# Band gaps of crystals that contain oxygen

We calculated the band gaps of 10 crystals that contain oxygen with LDA, using ABINIT. The results are shown in the table below. Before these calculations, the crystal structures had been relaxed with PBEsol. The mean atomic mass is not a result of the calculations. It follows directly from the chemical formula.

```
crystal       structure  mean atomic mass (u)  band gap (eV)
CO2              P6_322                    15            5.5
ZrO2             P2_1/c                    41            3.6
BaTi2SnO6        P4/mmm                    45            1.4
WMoO6              P2_1                    47            1.2
Sr2HfTiO6          Pmm2                    50            2.4
ZrHf3O8           P-42m                    63            4.3
WO2            P4_2/mnm                    72            0.0
ZrHfNO              R3m                    75            0.0
HfSeO      half-Heusler                    91            0.9
HgO           rock salt                   108            0.0
```

As a rule, crystals with a higher mean atomic mass have a smaller band gap, though the rule does not hold in every case. One exception is given by ZrHf3O8 and BaTi2SnO6, with values of mean atomic mass of 63 u and 45 u and values of band gap of 4.3 eV and 1.4 eV. Here the crystal with the higher mean atomic mass, ZrHf3O8, has the larger band gap.